### Calculated Young's modulus and elastic constant C13 for crystals of three elements

The table below gives the Young's modulus and elastic constant C13 for 8 crystals of three elements. All numbers come from PET-OMat-S calculations run in UPET.

| crystal | structure | Young's modulus (GPa) | C13 (GPa) |
|---|---|---|---|
| Hf2Nb3N5 | P-6m2 | 446.5 | 139.2 |
| TiRu2Mo | P4/mmm | 276.3 | 182.9 |
| Fe5Ni3Pt2 | P4/mmm | 247.9 | 136.5 |
| ZrAg3B2 | P6/mmm | 142.5 | 111.9 |
| AlCoCu2 | R-3m | 126.3 | 93.5 |
| SrSi2Sn2 | P-3m1 | 54.8 | 20.0 |
| ScZn3C2 | P6/mmm | 53.2 | 79.4 |
| Pb3Te2Se | P-6m2 | 37.4 | 31.9 |

The elastic constant C13 ranges from 20.0 GPa for SrSi2Sn2 to 182.9 GPa for TiRu2Mo. In most cases, a higher elastic constant C13 goes with a higher Young's modulus. The trend does not hold for TiRu2Mo and Hf2Nb3N5. TiRu2Mo has an elastic constant C13 of 182.9 GPa, while Hf2Nb3N5 has 139.2 GPa. However, TiRu2Mo has a Young's modulus of 276.3 GPa, which is lower than the 446.5 GPa of Hf2Nb3N5. Compare Hf2Nb3N5 and Fe5Ni3Pt2. Their elastic constant C13 is almost the same, 139.2 GPa and 136.5 GPa. Their Young's modulus is not, with 446.5 GPa for Hf2Nb3N5 and 247.9 GPa for Fe5Ni3Pt2.